# Calculated minimum direct gaps of crystals of space group Fm-3m that contain oxygen

For 11 crystals of space group Fm-3m that contain oxygen, the minimum direct gaps were calculated with G0W0@PBE. The program used was VASP 6.6.1. The table below shows the results. Before these calculations, the structures had been relaxed with PBEsol, which is a different method. Only the mean atomic mass does not come from the calculations. It is computed from the formula.

| crystal | minimum direct gap (eV) | mean atomic mass (u) |
|---|---|---|
| Sr2MgSO6 | 4.6 | 33 |
| LaScAl2O6 | 3.3 | 33 |
| Ca2TiSnO6 | 5.2 | 34 |
| Sr2AlSbO6 | 4.3 | 42 |
| HfTiGe2O6 | 1.9 | 47 |
| Ba2ZrTiO6 | 3.8 | 51 |
| BaTi2PbO6 | 3.2 | 54 |
| Rb2TaNbO6 | 2.6 | 54 |
| Ba2LiReO6 | 3.4 | 56 |
| Ba2TaAlO6 | 5.3 | 58 |
| TiSnPb2O6 | 3.9 | 68 |

For these crystals, the minimum direct gap and the mean atomic mass are not related in any obvious way. Ba2TaAlO6 has the largest minimum direct gap, 5.3 eV. HfTiGe2O6 has the smallest, 1.9 eV.